# Volume per atom and minimum optical phonon frequency for a set of crystals of space group C2

For 12 crystals of space group C2, the volume per atom and minimum optical phonon frequency were calculated with SevenNet-0, using SevenNet 0.13.0, and are given in the following table.

```
crystal     volume per atom (Å³)  min. optical phonon at Γ (cm⁻¹)
SnC3O8                     9.867                              117
Li4YTaO6                  10.531                               65
Ga4N3F3                   11.100                               88
CdSi2GeO7                 11.256                               37
ZrHf2CN2                  12.207                               92
HfCdSi2O7                 12.558                               20
Si2SnCO8                  12.812                               89
LaYSi2O7                  14.118                               66
In4N3F3                   14.479                               96
TiNbSi3Ge                 15.012                              100
KCrAs2O7                  18.393                               30
Al6SbAs2P3                22.849                               93
```

The volume per atom gives no reliable indication of the minimum optical phonon frequency in this set. The mean minimum optical phonon frequency is 61 cm⁻¹ over the 7 crystals that contain oxygen and 94 cm⁻¹ over the remaining ones. For Ga4N3F3 and CdSi2GeO7, nearly equal values of volume per atom (11.100 Å³, 11.256 Å³) are accompanied by clearly different values of minimum optical phonon frequency (88 cm⁻¹, 37 cm⁻¹).